We look at 10 films with (11-20) faces. The table gives their electron affinity and ionisation energy. The values were calculated in GPAW with HSE06@PBE. The structures used here come from an earlier relaxation with PBEsol.

| crystal | crystal structure | film | electron affinity (eV) | ionisation energy (eV) |
|---|---|---|---|---|
| Li3AgPCl(11-20) | R3m | 3.5 Å | 1.8 | 3.87 |
| La2SeO2(11-20) | P-3m1 | 6.1 Å | 1.5 | 4.55 |
| GeS(11-20) | R3m | 9.4 Å | 3.8 | 4.95 |
| GaAs(11-20) | wurtzite | 12.0 Å | 3.6 | 5.36 |
| AlInAsP(11-20) | R3m | 6.1 Å | 4.6 | 5.63 |
| AlGa2AsP2(11-20) | P3m1 | 5.9 Å | 4.8 | 5.77 |
| KTlBr2(11-20) | P-3m1 | 9.0 Å | 2.1 | 6.15 |
| AlP(11-20) | wurtzite | 13.5 Å | 3.7 | 6.19 |
| MgO(11-20) | P6_3/mmc | 5.2 Å | 2.1 | 6.63 |
| MgZn2HgS4(11-20) | P3m1 | 3.9 Å | 3.4 | 6.90 |

The ionisation energy and the electron affinity show no clear relation in this table.